Crystals of space group P-62m, calculated minimum optical phonon frequency and lattice parameter a

Calculations with PBE in GPAW gave minimum optical phonon frequency and lattice parameter a for 7 crystals of space group P-62m, as tabulated below.

| crystal | min. optical phonon at Γ (cm⁻¹) | a (Å) |
|---|---|---|
| Ge5C | 60.2 | 6.59 |
| SrLi2HfGe2 | 42.9 | 6.93 |
| SiGe5 | 56.7 | 6.97 |
| Ge5Sn | 46.1 | 7.22 |
| K5LiSe3 | 28.8 | 8.79 |
| In3CuTe2S3 | -63.9 | 9.35 |
| Lu3CuTe2S3 | 20.3 | 9.38 |

Minimum optical phonon frequency is highest for Ge5C (60.2 cm⁻¹) and lowest for In3CuTe2S3 (-63.9 cm⁻¹). Lattice parameter a generally runs against minimum optical phonon frequency: crystals whose minimum optical phonon frequency is higher mostly have a smaller lattice parameter a. The tendency does not hold for SiGe5 and SrLi2HfGe2. With minimum optical phonon frequency values of 56.7 cm⁻¹ and 42.9 cm⁻¹, the lattice parameter a of SiGe5 is larger: 6.97 Å against 6.93 Å. Averaged over the 4 crystals that contain germanium, minimum optical phonon frequency is 51.5 cm⁻¹. Over the other crystals it is -4.9 cm⁻¹.

A negative value in the phonon column marks an imaginary frequency. This means the structure does not hold in this form. These calculations do not show whether all of these crystals can be made. Some exist only on paper.